# Calculated elastic constant C44 and Poisson's ratio for crystals that contain niobium

For 14 crystals that contain niobium, elastic constant C44 and Poisson's ratio were calculated with PET-OMat-S in UPET and are given in the table.

| crystal | structure | C44 (GPa) | Poisson's ratio |
|---|---|---|---|
| Na2TaNbS6 | R3 | 9.97 | 0.327 |
| NbRuMo2O10 | P4mm | 43.59 | 0.296 |
| Nb2C | CdI2 type | 61.97 | 0.326 |
| TiNbRu2 | P4/mmm | 83.64 | 0.334 |
| Nb3V2N5 | I4/mmm | 86.78 | 0.303 |
| NbCo2Ag | Heusler | 92.59 | 0.375 |
| HfNbN | P4/nmm | 95.54 | 0.295 |
| ZrTi3NbN5 | I4mm | 109.79 | 0.282 |
| Nb3V2CN4 | R-3m | 114.72 | 0.345 |
| NbSi2 | P6_422 | 116.95 | 0.210 |
| Hf2NbCN2 | I4mm | 118.93 | 0.258 |
| NbW7C8 | Fm-3m | 140.86 | 0.293 |
| TiTa2Nb2N5 | P-6m2 | 177.35 | 0.228 |
| Hf2NbMoC4 | R3m | 199.60 | 0.231 |

Where the Poisson's ratio was higher, the elastic constant C44 was mostly lower. Nb3V2CN4 and NbRuMo2O10 did not fit the tendency. Nb3V2CN4 had the higher Poisson's ratio, 0.345 against 0.296, and still the higher elastic constant C44, 114.72 GPa against 43.59 GPa. The highest Poisson's ratio was found for NbCo2Ag, at 0.375. The lowest Poisson's ratio was that of NbSi2, at 0.210. The Poisson's ratio was almost equal for NbRuMo2O10 and NbW7C8, at 0.296 and 0.293, while the elastic constant C44 differed clearly, at 43.59 GPa and 140.86 GPa.

Whether every crystal listed here can actually be made was not established by these calculations. Some are known only as calculated structures.